Lattice parameter c and density of states near the Fermi level calculated for crystals of space group I4/mcm that contain boron

The following table reports calculated lattice parameter c and density of states near the Fermi level for 7 crystals of space group I4/mcm that contain boron, obtained with LDA in VASP.

```
crystal   c (Å)  DOS within 0.2 eV of the Fermi level (states/eV per atom)
Re2B     4.5409                                                       0.42
Fe2B     4.0426                                                       1.06
Co2B     4.1116                                                       1.11
Mo2B     4.7157                                                       0.69
W2B      4.7384                                                       0.58
Ni2B     4.1758                                                       0.59
Mn2B     4.0297                                                       0.78
```

With a density of states near the Fermi level of 1.11 states/eV per atom, Co2B stands at the upper end of the range, while Re2B, at 0.42 states/eV per atom, marks the lower end. In general, the density of states near the Fermi level decreases as the lattice parameter c increases, so that a larger lattice parameter c mostly goes with a lower density of states near the Fermi level. This trend is not without exceptions. Co2B has a larger lattice parameter c than Mn2B (4.1116 Å against 4.0297 Å), yet its density of states near the Fermi level is higher (1.11 states/eV per atom against 0.78 states/eV per atom).